# Calculated densities of states near the Fermi level of crystals that contain phosphorus

For 8 crystals that contain phosphorus, the densities of states near the Fermi level were calculated with r2SCAN+D4, using VASP, and are given below. Structural relaxation had been done beforehand with r2SCAN. The mean atomic mass in the table was not a result of the calculations but followed from the formula.

| crystal | structure | DOS within 0.2 eV of the Fermi level (states/eV per atom) | mean atomic mass (u) |
|---|---|---|---|
| Na2Mg3P2S | P4/mmm | 0.167 | 27 |
| Mg3Cu2P2S | P4/mmm | 0.430 | 37 |
| CaCuP | P6_3/mmc | 0.097 | 45 |
| Mg3Ag2P2S | P4/mmm | 0.342 | 48 |
| InB2SbP2 | P3m1 | 0.095 | 53 |
| Zn6AsP3 | R-3m | 0.103 | 56 |
| Au3PS4 | I-42m | 0.035 | 94 |
| Ga2InBi2P | I-4m2 | 0.075 | 117 |

No crystal in the table had a density of states near the Fermi level above that of Mg3Cu2P2S, which was 0.430 states/eV per atom, or below that of Au3PS4, which was 0.035 states/eV per atom. Crystals with a higher mean atomic mass mostly had a lower density of states near the Fermi level. Mg3Cu2P2S and Na2Mg3P2S went against this. With a mean atomic mass of 37 u, Mg3Cu2P2S exceeded Na2Mg3P2S, at 27 u, yet the density of states near the Fermi level of Mg3Cu2P2S was 0.430 states/eV per atom and thus higher than the 0.167 states/eV per atom of Na2Mg3P2S. A mean density of states near the Fermi level of 0.313 states/eV per atom was found for the 3 crystals that contain magnesium, compared with 0.081 states/eV per atom for the remaining ones.